Table of Young's modulus and longitudinal speed of sound for crystals of space group R-3m

Each row of the table is one of 15 crystals of space group R-3m. The columns give Young's modulus and longitudinal speed of sound, calculated with PET-OMat-S and the program UPET.

| crystal | Young's modulus (GPa) | longitudinal speed of sound (km/s) |
|---|---|---|
| TaNb3C4 | 406.80 | 7.394 |
| Y2Sc3N5 | 311.78 | 8.353 |
| CoNi3 | 250.36 | 6.009 |
| Co2Ni3O5 | 212.62 | 6.658 |
| Ni3Pd | 210.45 | 5.529 |
| FeCoRuGe | 185.44 | 5.537 |
| ZnGeN2 | 184.05 | 6.378 |
| AlPt | 100.43 | 4.170 |
| La2Al3Ru | 89.69 | 4.481 |
| CoPdSe2 | 71.91 | 4.081 |
| Mg6SbAs3 | 67.56 | 5.000 |
| CsLuS2 | 64.67 | 3.766 |
| NaInTe2 | 38.12 | 3.036 |
| K2Pb3Bi | 22.50 | 2.336 |
| NaHgBr2 | 19.68 | 2.371 |

A tendency appears when we sort by the Young's modulus. As the Young's modulus becomes higher, the longitudinal speed of sound mostly becomes higher. An exception to the trend: Ni3Pd has a higher Young's modulus than ZnGeN2 (210.45 GPa against 184.05 GPa), but a lower longitudinal speed of sound (5.529 km/s against 6.378 km/s). Look at the column for the Young's modulus. Its largest entry, 406.80 GPa, is that of TaNb3C4. Its smallest entry, 19.68 GPa, is that of NaHgBr2.